In the table I have put together the density and band gap of 11 crystals of space group R3c. I calculated every value myself in VASP 6.6.1 at the PBEsol level.

| crystal | density (g/cm³) | band gap (eV) |
|---|---|---|
| Cu3AsS3 | 5.01 | 0.89 |
| SiPbS3 | 4.12 | 1.39 |
| MgTiO3 | 3.93 | 3.42 |
| Ag3SbS3 | 6.04 | 0.41 |
| CaTiO3 | 4.02 | 2.77 |
| FeSbS3 | 5.22 | 0.00 |
| SrTiO3 | 5.15 | 2.05 |
| Zr3CN | 6.82 | 0.00 |
| RuBiO3 | 10.09 | 0.00 |
| Ag3AsS3 | 5.74 | 0.82 |
| CoBiO3 | 9.67 | 0.00 |

- In general I found that a higher density goes together with a smaller band gap, but not in every case.
- For Ag3SbS3 and FeSbS3, the relation is reversed. The density of Ag3SbS3 is higher (6.04 g/cm³ against 5.22 g/cm³), but its band gap is larger (0.41 eV against 0.00 eV).
- The density is almost equal for FeSbS3 (5.22 g/cm³) and SrTiO3 (5.15 g/cm³). Their band gap, however, differs clearly: 0.00 eV for FeSbS3 and 2.05 eV for SrTiO3.
- For the 3 crystals that contain titanium, I got a mean density of 4.37 g/cm³, compared with 6.59 g/cm³ for all other crystals in the table.